Volume per atom and density in a set of crystals that contain tellurium

The following table holds calculated values. It gives the volume per atom and density for 9 crystals that contain tellurium. The calculations used AM05 in VASP. The mean atomic mass is fixed by the composition. It was not calculated.

```
crystal	volume per atom (Å³)	density (g/cm³)	mean atomic mass (u)
CdTe (zinc blende)	34.7	5.7	120
MgTe (wurtzite)	33.8	3.7	76
PbTe (rock salt)	33.8	8.2	167
LaSbTe (P4/nmm)	30.1	7.1	129
MoTe2 (P6_3/mmc)	25.4	7.6	117
ScTe (NiAs type)	24.8	5.8	86
BeTe (zinc blende)	22.2	5.1	68
PtTeSe (P3m1)	22.0	10.1	134
ZrGeTe (P4/nmm)	21.0	7.7	97
```

The highest density belongs to PtTeSe. The lowest density belongs to MgTe. The table shows a tendency. The density mostly grows with the mean atomic mass. CdTe and ZrGeTe go against this tendency. The mean atomic mass of CdTe is higher, at 120 u against 97 u. Yet its density is lower, at 5.7 g/cm³ against 7.7 g/cm³. The lower density of CdTe comes from the room its atoms take up. Its volume per atom is 34.7 Å³, against 21.0 Å³ for ZrGeTe. This holds although CdTe has the heavier atoms. Density is the ratio of mean atomic mass to volume per atom.